**Crystals of space group C2/m: calculated formation energy and mean nearest-neighbour distance**

I calculated the formation energy and mean nearest-neighbour distance of 16 crystals of space group C2/m with SevenNet-0+D3(BJ) in SevenNet 0.13.0 and list the results in the table below. Note on the mass column: these values follow from the formulas and were not computed.

```json
[
  {"crystal": "MgCdH4O4", "mean atomic mass (u)": 20.47, "formation energy (eV/atom)": -1.47, "mean nearest-neighbour distance (Å)": 1.22},
  {"crystal": "Sc2Si2O7", "mean atomic mass (u)": 23.46, "formation energy (eV/atom)": -3.27, "mean nearest-neighbour distance (Å)": 1.72},
  {"crystal": "Sc2SiGeO7", "mean atomic mass (u)": 27.51, "formation energy (eV/atom)": -2.95, "mean nearest-neighbour distance (Å)": 1.76},
  {"crystal": "LuAlSi2O7", "mean atomic mass (u)": 33.65, "formation energy (eV/atom)": -3.16, "mean nearest-neighbour distance (Å)": 1.70},
  {"crystal": "Ga2O3", "mean atomic mass (u)": 37.49, "formation energy (eV/atom)": -1.96, "mean nearest-neighbour distance (Å)": 1.88},
  {"crystal": "Sr3Ca2O5", "mean atomic mass (u)": 42.30, "formation energy (eV/atom)": -2.97, "mean nearest-neighbour distance (Å)": 2.45},
  {"crystal": "Sr2TiSnO6", "mean atomic mass (u)": 43.78, "formation energy (eV/atom)": -2.83, "mean nearest-neighbour distance (Å)": 2.09},
  {"crystal": "CuCl2", "mean atomic mass (u)": 44.82, "formation energy (eV/atom)": -0.59, "mean nearest-neighbour distance (Å)": 2.28},
  {"crystal": "Ti2Cd2P3Cl3", "mean atomic mass (u)": 51.98, "formation energy (eV/atom)": -0.76, "mean nearest-neighbour distance (Å)": 2.47},
  {"crystal": "LuGaO3", "mean atomic mass (u)": 58.54, "formation energy (eV/atom)": -2.88, "mean nearest-neighbour distance (Å)": 1.92},
  {"crystal": "Ba2LaNbO6", "mean atomic mass (u)": 60.25, "formation energy (eV/atom)": -3.09, "mean nearest-neighbour distance (Å)": 2.20},
  {"crystal": "HfCd2SnO6", "mean atomic mass (u)": 61.80, "formation energy (eV/atom)": -2.07, "mean nearest-neighbour distance (Å)": 2.10},
  {"crystal": "Sb2S3", "mean atomic mass (u)": 67.94, "formation energy (eV/atom)": -0.36, "mean nearest-neighbour distance (Å)": 2.52},
  {"crystal": "Sb2Se3", "mean atomic mass (u)": 96.09, "formation energy (eV/atom)": -0.28, "mean nearest-neighbour distance (Å)": 2.68},
  {"crystal": "IrBr3", "mean atomic mass (u)": 107.98, "formation energy (eV/atom)": -0.52, "mean nearest-neighbour distance (Å)": 2.50},
  {"crystal": "BiBr3", "mean atomic mass (u)": 112.17, "formation energy (eV/atom)": -1.01, "mean nearest-neighbour distance (Å)": 2.88}
]
```

- Of all entries, Sb2Se3 has the highest formation energy (-0.28 eV/atom) and Sc2Si2O7 the lowest (-3.27 eV/atom).
- A larger mean nearest-neighbour distance mostly goes along with a higher formation energy in this set.
- Compare Ba2LaNbO6 and MgCdH4O4. The mean nearest-neighbour distance of Ba2LaNbO6 is larger (2.20 Å against 1.22 Å), but its formation energy is lower (-3.09 eV/atom against -1.47 eV/atom), contrary to the tendency.
- Sr3Ca2O5 is a further exception: its mean nearest-neighbour distance is larger than that of Ga2O3 (2.45 Å against 1.88 Å), yet its formation energy is lower than that of Ga2O3 (-2.97 eV/atom against -1.96 eV/atom).
- For Sr3Ca2O5 and Ti2Cd2P3Cl3, the formation energies (-2.97 eV/atom and -0.76 eV/atom) differ clearly, although the mean nearest-neighbour distances (2.45 Å and 2.47 Å) are nearly the same.
- Among the crystals, 10 contain oxygen. Their mean formation energy is -2.67 eV/atom, compared with -0.59 eV/atom for the others.

Whether all of these crystals can actually be made is not addressed by the calculations, and some of them exist only on paper.